### Electron affinity, band gap, ionisation energy and energy above the bulk of sheets that contain phosphorus

Each row is one of 9 sheets that contain phosphorus. The columns give electron affinity, band gap, ionisation energy and energy above the bulk. Every value was calculated with PBE+D3(BJ), using Quantum ESPRESSO.

| crystal | form | electron affinity (eV) | band gap (eV) | ionisation energy (eV) | energy above the bulk (J/m²) |
|---|---|---|---|---|---|
| LiPH2O2 | 2 layers | 0.916 | 5.3 | 6.26 | 0.2 |
| P2S3 | 2 layers | 3.568 | 2.0 | 5.52 | 0.3 |
| P2Se3 | single layer | 3.632 | 1.8 | 5.43 | 0.4 |
| AlB3P2N2 | single layer | 3.642 | 1.7 | 5.32 | 0.4 |
| ZnPS3 | 3 layers | 3.907 | 2.1 | 6.01 | 0.3 |
| SiP | 2 layers | 4.014 | 1.4 | 5.45 | 0.4 |
| GeP | 3 layers | 4.246 | 0.6 | 4.80 | 0.6 |
| InCuP2Se6 | single layer | 4.389 | 0.6 | 4.99 | 0.4 |
| Al2PCl | single layer | 5.402 | 0.7 | 6.06 | 0.2 |

The trend is negative. A larger electron affinity usually comes with a smaller band gap. ZnPS3 and P2Se3 form an exception. ZnPS3 has a larger electron affinity (3.907 eV against 3.632 eV). Its band gap is larger all the same (2.1 eV against 1.8 eV).